## Calculated mean nearest-neighbour distance and formation energy of crystals of space group C2/m that contain tin

We used GPAW 26.7.0 with PBE to calculate the mean nearest-neighbour distance and formation energy of 11 crystals of space group C2/m that contain tin. The table shows the values.

```
crystal,mean nearest-neighbour distance (Å),formation energy (eV/atom)
MgZnSnSe4,2.55,-0.56
Cu3Au4PdSn4,2.73,-0.16
Ge3Sn2Se5,2.83,-0.29
MgCu2SnSe4,2.60,-0.41
Ni3Sn4,2.61,-0.22
Sn6SeS5,2.91,-0.41
CuAu3Sn4,2.77,-0.15
Zr2HfSnS8,2.57,-1.23
In3Sn2,3.32,0.03
Ge3Sn2S5,2.68,-0.29
Sr2SnPbO6,2.18,-1.95
```

At 0.03 eV/atom, the formation energy of In3Sn2 is the highest in the set. The formation energy of Sr2SnPbO6 is the lowest, at -1.95 eV/atom. Crystals with a larger mean nearest-neighbour distance mostly have a higher formation energy as well.

For Sn6SeS5 and Ni3Sn4 the order is not as expected. Sn6SeS5 has a larger mean nearest-neighbour distance (2.91 Å against 2.61 Å) and a lower formation energy (-0.41 eV/atom against -0.22 eV/atom). Ni3Sn4 and Zr2HfSnS8 have nearly the same mean nearest-neighbour distance, 2.61 Å and 2.57 Å. Their formation energies differ clearly, -0.22 eV/atom against -1.23 eV/atom.